This data set lists the outward shift of the neighbours and defect formation energy of 13 point defects in crystals that contain titanium. All values were calculated with MACE-MPA-0 in MACE.

```
crystal     crystal structure                                             defect  mean outward shift of neighbours (Å)  defect formation energy (eV)
TiAlNi2               Heusler                       Ni vacancy, cell of 31 atoms                                 −0.06                           1.2
TiW                 CsCl type                        W vacancy, cell of 31 atoms                                 −0.05                           1.9
HfTi3CN3                  R3m                Ti-on-Hf antisite, cell of 32 atoms                                 −0.04                           0.2
TiTaAl6                  Cmmm                       Ti vacancy, cell of 31 atoms                                 −0.03                           2.4
Ti6CN5                   P2/m    C-on-N antisite (site 3 of 3), cell of 24 atoms                                 −0.01                           1.7
ZrTiNbN3                 Imm2                       Zr vacancy, cell of 29 atoms                                  0.02                           2.7
BaSr2Ti3O9             P4/mmm                Ba-on-Sr antisite, cell of 30 atoms                                  0.03                           0.4
Zr2Ti3N5                 C2/m  Zr-on-Ti antisite (site 1 of 2), cell of 30 atoms                                  0.07                           0.2
TiRuTe           half-Heusler                       Ti vacancy, cell of 23 atoms                                  0.08                           2.3
Ti2CN                    Amm2          N vacancy (site 2 of 3), cell of 23 atoms                                  0.08                           3.1
TiCo2Sn               Heusler                Sn-on-Co antisite, cell of 32 atoms                                  0.14                           3.6
HfTiO4                   P2_1                       Ti vacancy, cell of 23 atoms                                  0.21                          13.6
HfTi2NbO8                Cmm2          O vacancy (site 1 of 4), cell of 23 atoms                                  0.22                           6.2
```

In most cases, the entries with a larger outward shift of the neighbours are also those with a higher defect formation energy. The trend does not hold for the Zr-on-Ti antisite in Zr2Ti3N5 and the W vacancy in TiW. Although the Zr-on-Ti antisite in Zr2Ti3N5 has the larger outward shift of the neighbours of the two (0.07 Å versus −0.05 Å), its defect formation energy of 0.2 eV is lower than that of the W vacancy in TiW (1.9 eV). The O vacancy in HfTi2NbO8 has the largest outward shift of the neighbours of all entries, at 0.22 Å. At the other end is the Ni vacancy in TiAlNi2, with −0.06 Å. Every defect in this data set is neutral, and the energies assume that atoms are exchanged with the pure elements.